Here we collect 11 crystals of space group R-3c together with their elastic constant C33 and shear modulus. Every value was calculated with MACE-MPA-0+D3(BJ), using MACE 0.3.16.

| crystal | C33 (GPa) | shear modulus (GPa) |
|---|---|---|
| LaAlO3 | 394.92 | 106 |
| Lu2O3 | 225.46 | 82 |
| MgGeO3 | 160.96 | 63 |
| Y2O3 | 170.91 | 60 |
| MgSiO3 | 156.55 | 57 |
| AlInO3 | 282.57 | 56 |
| LiBiO3 | 158.68 | 50 |
| ScInO3 | 159.64 | 48 |
| ZnCS3 | 79.36 | 23 |
| ZnSe3C | 57.65 | 16 |
| Rb3AuO2 | 71.07 | 10 |

In most of the table, the elastic constant C33 grows with the shear modulus, so that a higher shear modulus tends to come with a higher elastic constant C33. One exception: MgGeO3 has a higher shear modulus than AlInO3 (63 GPa against 56 GPa), while its elastic constant C33 is lower (160.96 GPa against 282.57 GPa). The shear modulus ranges from 10 GPa for Rb3AuO2 up to 106 GPa for LaAlO3.